# The lattice parameter a and density of crystals with the bcc structure as calculated

The table below lists the lattice parameter a and density of 15 crystals with the bcc structure, as I calculated them with PET-OMat-S in UPET.

| crystal | a (Å) | density (g/cm³) |
|---|---|---|
| Rb | 5.6510 | 1.57 |
| Be | 2.5012 | 1.91 |
| Sr | 4.7557 | 2.71 |
| Ti | 3.2547 | 4.61 |
| Ga | 3.3814 | 5.99 |
| Sn | 3.8114 | 7.12 |
| Sb | 3.7924 | 7.41 |
| Cr | 2.8499 | 7.46 |
| Mn | 2.8281 | 8.07 |
| Co | 2.8027 | 8.89 |
| Ni | 2.7875 | 9.00 |
| Tl | 3.9746 | 10.81 |
| Pd | 3.1343 | 11.48 |
| Hf | 3.5420 | 13.34 |
| Pt | 3.1601 | 20.53 |

There is no clear tendency linking the density with the lattice parameter a among these crystals. In this table the highest density belongs to Pt, with 20.53 g/cm³, and the lowest density to Rb, with 1.57 g/cm³.